This table contains 9 crystals of two elements. Their degree of spin polarisation near the Fermi level, volume per atom and maximum atomic spin moment were computed with PBEsol in VASP 6.6.1.

```
crystal             degree of spin polarisation (%)  volume per atom (Å³)  max. spin moment of an atom (μB)
Co2Pd (I4/mcm)                                 77.0                  13.1                             1.861
CoPd (CsCl type)                               87.6                  12.8                             1.945
LiMn (CsCl type)                               73.0                  13.8                             3.552
Co5Ir3 (Fmm2)                                   8.1                  11.9                             1.597
Co9Mo (P-6m2)                                  41.9                  10.9                             1.596
FeNi3 (Cu3Au type)                             59.9                  10.6                             2.832
GaCo (P6/mmm)                                  66.9                  13.7                             0.674
TmZn (CsCl type)                               85.0                  21.5                             1.294
MnFe (R-3m)                                     7.2                  10.1                             0.234
```

- A higher degree of spin polarisation near the Fermi level is in general accompanied by a larger volume per atom.
- One departure is seen for CoPd, whose degree of spin polarisation near the Fermi level of 87.6 % is higher than the 73.0 % of LiMn, while its volume per atom of 12.8 Å³ is smaller than the 13.8 Å³ of LiMn.
- A further exception is formed by FeNi3 and Co5Ir3: FeNi3 has the higher degree of spin polarisation near the Fermi level of the two (59.9 % against 8.1 %), yet its volume per atom is smaller than that of Co5Ir3 (10.6 Å³ against 11.9 Å³).
- The volume per atom ranges from 10.1 Å³ for MnFe to 21.5 Å³ for TmZn.